This section reports the effective electron mass and band gap of 6 crystals of space group Pmm2. The values were calculated with CP2K 2026.2, using PBEsol. All structures were relaxed beforehand with r2SCAN+rVV10, and these geometries were kept for the present calculations. The column of mean atomic mass is given for reference and follows from the formula alone.

```
crystal    mean atomic mass (u)  electron mass (mₑ)  band gap (eV)
Ca2TaBiO6                  56.6                1.95           1.32
Ba2TaBiO6                  76.1                1.21           1.65
TaSn2BiO6                  72.3                0.63           1.45
WMo3O8                     50.0                0.61           0.52
NbPb2BiO6                  81.2                0.53           1.20
TaPb2BiO6                  90.0                0.52           1.16
```

A broad positive relation between band gap and effective electron mass is observed: a larger band gap mostly goes with a larger effective electron mass. Compare Ba2TaBiO6 and Ca2TaBiO6: the band gap is larger for Ba2TaBiO6 (1.65 eV against 1.32 eV), whereas the effective electron mass of Ba2TaBiO6 is smaller (1.21 mₑ against 1.95 mₑ). This does not follow the tendency.